**Fermi velocities of crystals of two elements from calculation**

In a series of VASP 6.6.1 calculations with r2SCAN+D3(BJ), the Fermi velocities were determined for 18 crystals of two elements, and the table summarizes the outcome. All calculations start from crystal structures that had been relaxed beforehand with PBE+D3(BJ). The column giving the mean atomic mass is determined by the formula of each crystal rather than by the calculations.

| crystal | mean Fermi velocity (×10⁵ m/s) | mean atomic mass (u) |
|---|---|---|
| GaTe (rock salt) | 12.386 | 99 |
| BiI (rock salt) | 11.091 | 168 |
| BiSe (rock salt) | 10.226 | 144 |
| GaSe (rock salt) | 10.107 | 74 |
| InSe (rock salt) | 8.569 | 97 |
| BiI (CsCl type) | 8.360 | 168 |
| BiSe (NiAs type) | 8.320 | 144 |
| InS (rock salt) | 7.991 | 73 |
| InS (NiAs type) | 7.497 | 73 |
| Zn2N (R-3m) | 7.309 | 48 |
| BiSe (zinc blende) | 6.485 | 144 |
| InS (P6_3/mmc) | 5.869 | 73 |
| BiI (P6_3/mmc) | 4.919 | 168 |
| Ca2N (R-3m) | 4.882 | 31 |
| Sr2N (R-3m) | 4.872 | 63 |
| CuCl2 (P4/mmm) | 4.727 | 45 |
| CuCl2 (fluorite) | 1.735 | 45 |
| CuCl2 (CdI2 type) | 1.268 | 45 |

The Fermi velocity and the mean atomic mass broadly rise together: crystals whose Fermi velocity is higher usually also have a higher mean atomic mass. Not all crystals follow the trend, as GaSe and BiI (P6_3/mmc) show. The Fermi velocity is higher for GaSe (10.107 ×10⁵ m/s versus 4.919 ×10⁵ m/s), but the mean atomic mass of GaSe, 74 u, is lower than that of BiI (P6_3/mmc), 168 u. At the upper end of the Fermi velocity values stands GaTe with 12.386 ×10⁵ m/s, and at the lower end stands CuCl2 (CdI2 type) with 1.268 ×10⁵ m/s.